## Calculated net spin moment per atom, formation energy and volume per atom of crystals of space group P6/mmm that contain boron

The table below lists the calculated net spin moment per atom, formation energy and volume per atom of 19 crystals of space group P6/mmm that contain boron, obtained with PBE in VASP.

```
crystal,net moment per atom (μB),formation energy (eV/atom),volume per atom (Å³)
La3Ni13B2,0.1,-0.37,13.5
Y2Fe3Co4B3,0.6,-0.33,11.8
LuFe4B,1.3,-0.27,12.7
Mg2CrB6,0.2,-0.20,8.9
V7Fe3B8,0.1,-0.69,9.2
LuCo4B,0.6,-0.33,12.0
YFeNi3B,0.0,-0.39,12.6
YCo4B,0.6,-0.30,12.3
LaYCo8B2,0.6,-0.26,12.7
Ta7Co3B8,0.0,-0.69,10.8
SrCo6B4,0.1,-0.11,11.7
YVCo3B,0.0,-0.36,12.6
Hf6TaCr3B8,0.1,-0.64,12.1
Tl5Ni9B4,0.0,0.00,13.9
La3Mn4Ni9B2,0.8,-0.28,14.3
Y2Co7B3,0.3,-0.40,11.6
YMn3CoB,1.1,-0.13,13.2
V7Cu3B2C6,0.0,0.12,9.0
Lu3Co11B4,0.4,-0.40,11.5
```

Comparing formation energy with volume per atom row by row, no consistent pattern appears.